### Crystals that contain sulfur, with computed density, refractive index at 193 nm and volume per atom

For 11 crystals that contain sulfur, the density, refractive index at 193 nm and volume per atom were calculated with PBEsol, using VASP, and the results are collected in the following table.

| crystal | density (g/cm³) | refractive index at 193 nm | volume per atom (Å³) |
|---|---|---|---|
| Ga2TeS2 (I4_1md) | 4.378 | 2.0 | 25.1 |
| GaIn3S6 (P1) | 4.062 | 2.2 | 24.8 |
| In4Cu4Se7S (Imm2) | 5.686 | 1.9 | 23.7 |
| Cu2HgGeTe2S2 (Fmm2) | 6.332 | 1.7 | 23.6 |
| CaAu2SiS4 (I222) | 5.529 | 2.2 | 22.2 |
| NaHS (Pmc2_1) | 1.435 | 2.3 | 21.6 |
| AgGaS2 (I-42d) | 4.795 | 2.4 | 20.9 |
| ScAg2SbS4 (P2/m) | 5.459 | 1.4 | 19.4 |
| ZnCuS2 (P3m1) | 4.445 | 2.4 | 18.0 |
| BeS (P4_2/mnm) | 2.296 | 3.8 | 14.9 |
| Be8S7O (Imm2) | 2.364 | 3.7 | 13.7 |

On the whole, a higher density is accompanied by a lower refractive index at 193 nm, though some exceptions occur. If AgGaS2 is compared with GaIn3S6, the tendency is seen to be reversed. The density of AgGaS2 (4.795 g/cm³) is higher than that of GaIn3S6 (4.062 g/cm³), whereas its refractive index at 193 nm (2.4) is higher than that of GaIn3S6 (2.2). Of the crystals listed, BeS has the highest refractive index at 193 nm (3.8), while ScAg2SbS4 has the lowest refractive index at 193 nm (1.4).